This table reports the Poisson's ratio, formation energy and elastic constant C33 of 17 crystals that contain iridium, calculated with PET-OMAD-S using UPET. As for the mean atomic mass, it is fixed by the formula and does not depend on the calculations.

| crystal | structure | Poisson's ratio | formation energy (eV/atom) | C33 (GPa) | mean atomic mass (u) |
|---|---|---|---|---|---|
| Cu2AgIr | P3m1 | 0.3445 | 0.17 | 275.32 | 107 |
| CuIr3 | P-6m2 | 0.2875 | 0.08 | 479.74 | 160 |
| IrRu | WC type | 0.2669 | -0.02 | 652.32 | 147 |
| GaIr2Sn | P-6m2 | 0.3908 | -0.17 | 313.77 | 143 |
| Ir6Si2Ge | P-6 | 0.4251 | -0.24 | 333.57 | 142 |
| TiAgIr2 | P4/mmm | 0.2858 | -0.31 | 359.82 | 135 |
| Al3Cu3Ir2 | P3m1 | 0.4115 | -0.34 | 143.26 | 82 |
| Al6Cu3Ir | P3m1 | 0.2662 | -0.38 | 266.93 | 54 |
| Al4CuIr | R-3m | 0.3254 | -0.40 | 191.15 | 61 |
| Al4CuIr | I422 | 0.4371 | -0.42 | 200.82 | 61 |
| NbIr | P4/mmm | 0.3367 | -0.52 | 401.36 | 143 |
| Ti2Ir | I4/mcm | 0.4446 | -0.56 | 236.05 | 96 |
| TaIr | P4/mmm | 0.3295 | -0.60 | 479.12 | 187 |
| TiIr3 | I4/mmm | 0.2485 | -0.60 | 491.90 | 156 |
| ZrIrSi3 | I4mm | 0.3785 | -0.62 | 290.95 | 74 |
| TaNbIr6 | P-6m2 | 0.2755 | -0.66 | 641.77 | 178 |
| Sc2Ir | I4/mcm | 0.3507 | -0.77 | 195.31 | 94 |

Moving to entries with a higher mean atomic mass, one usually finds that the elastic constant C33 is higher as well. One deviation concerns Al3Cu3Ir2 and Al6Cu3Ir, where the mean atomic mass is higher for Al3Cu3Ir2 (82 u, compared with 54 u for Al6Cu3Ir) but the elastic constant C33 of Al3Cu3Ir2 (143.26 GPa) is lower than that of Al6Cu3Ir (266.93 GPa).

The tendency is also broken by TaIr and IrRu, since TaIr, despite its higher mean atomic mass (187 u, compared with 147 u for IrRu), has an elastic constant C33 of 479.12 GPa, which is lower than the 652.32 GPa of IrRu. With 652.32 GPa, IrRu shows the highest elastic constant C33 in the table, while the lowest elastic constant C33, 143.26 GPa, belongs to Al3Cu3Ir2. Averaged over the 4 entries that contain aluminium, the elastic constant C33 is 200.54 GPa, whereas the remaining crystals average 396.23 GPa.